### Calculated density of states near the Fermi level and volume per atom for crystals that contain aluminium

Below are 10 crystals that contain aluminium. For each one, the table shows the density of states near the Fermi level and volume per atom that come out of our PBEsol calculations in GPAW. These calculations do not tell us whether all of these crystals can be made, and some of them exist only on paper.

| crystal | DOS within 0.2 eV of the Fermi level (states/eV per atom) | volume per atom (Å³) |
|---|---|---|
| TiAl6Mo (P4/mmm) | 0.364 | 15.129 |
| AlCoNiPt (Pmmm) | 1.028 | 12.279 |
| Al2P3 (C2/m) | 0.164 | 18.899 |
| NbAl6W (P4/mmm) | 0.421 | 15.295 |
| Al2NiB6 (C2/m) | 0.225 | 8.184 |
| Al3Cu4 (C2/m) | 0.254 | 12.877 |
| Al6CoCu2 (P-3m1) | 0.389 | 15.466 |
| AlRh (CsCl type) | 0.276 | 13.258 |
| ZrAl2W3C2 (P3m1) | 0.386 | 13.866 |
| AlBSbN (R3m) | 0.145 | 14.370 |

Knowing the volume per atom of a crystal here tells us little about its density of states near the Fermi level. If we scan the density of states near the Fermi level column, AlCoNiPt comes out on top and AlBSbN ends up at the bottom.